The density and mean nearest-neighbour distance of crystals of space group P4mm

The following table lists 10 crystals of space group P4mm together with their density and mean nearest-neighbour distance, values that were obtained from r2SCAN calculations carried out in VASP. The mean atomic mass requires no calculation, since it is fixed by the chemical formula alone.

| crystal | mean atomic mass (u) | density (g/cm³) | mean nearest-neighbour distance (Å) |
|---|---|---|---|
| KIn2PC | 62 | 4.0 | 2.499 |
| SrCaTi2O6 | 32 | 4.5 | 2.075 |
| VInAg2O5 | 51 | 6.4 | 2.049 |
| NbInAg2O5 | 56 | 6.4 | 2.090 |
| Co2Pd2Si5Ge | 54 | 6.9 | 2.504 |
| Ti2CuRu | 65 | 7.5 | 2.580 |
| TaInAg2O5 | 66 | 7.6 | 2.092 |
| NbAlCoRu | 70 | 8.4 | 2.596 |
| TaAlCoCu | 83 | 10.4 | 2.509 |
| TaAlNiRu | 92 | 10.9 | 2.589 |

There is a general tendency for the mean atomic mass to increase along with the mean nearest-neighbour distance: a larger mean nearest-neighbour distance usually goes together with a higher mean atomic mass. Co2Pd2Si5Ge runs against this tendency: its mean nearest-neighbour distance of 2.504 Å is larger than that of TaInAg2O5 (2.092 Å), yet its mean atomic mass, 54 u, is lower than the 66 u found for TaInAg2O5.

SrCaTi2O6 and TaInAg2O5 have nearly the same mean nearest-neighbour distance, 2.075 Å and 2.092 Å, yet their values of mean atomic mass differ clearly, at 32 u and 66 u. Within this set, NbAlCoRu has the largest mean nearest-neighbour distance, at 2.596 Å, whereas VInAg2O5 has the smallest mean nearest-neighbour distance, at 2.049 Å.

Calculations like these leave open whether all of the crystals can be produced, and a number of them have so far existed only on paper.